The band gap, mean nearest-neighbour distance and density of states near the Fermi level shown in the table for 13 crystals that contain yttrium are not measured but computed, using PBEsol as implemented in VASP 6.6.1. Unlike the other columns, the mean atomic mass is not computed from the calculations. It is fixed by the formula alone.

\begin{tabular}{lrrrrr}
\hline
crystal & structure & band gap (eV) & mean nearest-neighbour distance (Å) & mean atomic mass (u) & DOS within 0.2 eV of the Fermi level (states/eV per atom) \\
\hline
YAuSb2 & P4/nmm & 0.00 & 2.98 & 132 & 0.3 \\
YScPb & I4/mmm & 0.00 & 3.11 & 114 & 1.3 \\
YCd & CsCl type & 0.00 & 3.20 & 101 & 1.1 \\
YRh2 & cubic Laves & 0.00 & 2.78 & 98 & 0.6 \\
Y4Sb2AsP & P2/m & 0.00 & 2.90 & 88 & 0.2 \\
TbYNi4 & F-43m & 0.00 & 2.63 & 80 & 1.7 \\
YZn5 & P6/mmm & 0.00 & 2.63 & 69 & 0.3 \\
Y2PCl3 & P4/mmm & 0.00 & 2.66 & 53 & 0.2 \\
YNi2Si2 & I4/mmm & 0.00 & 2.43 & 52 & 0.6 \\
Y2PCl2F & Pmmm & 0.00 & 2.54 & 50 & 0.2 \\
Y2AlP3 & P-6m2 & 0.00 & 2.71 & 50 & 0.2 \\
Y2Mn2S3O3 & P-4m2 & 0.00 & 2.17 & 43 & 0.5 \\
YScGa2N4 & Cmmm & 0.00 & 2.22 & 41 & 0.1 \\
\hline
\end{tabular}

On the whole, the mean atomic mass and the mean nearest-neighbour distance rise together: where the mean atomic mass is higher, the mean nearest-neighbour distance is mostly larger too, with some exceptions. A counterexample is provided by TbYNi4, whose mean atomic mass of 80 u is higher than the 50 u of Y2AlP3, while its mean nearest-neighbour distance (2.63 Å) is nevertheless smaller than the 2.71 Å of Y2AlP3.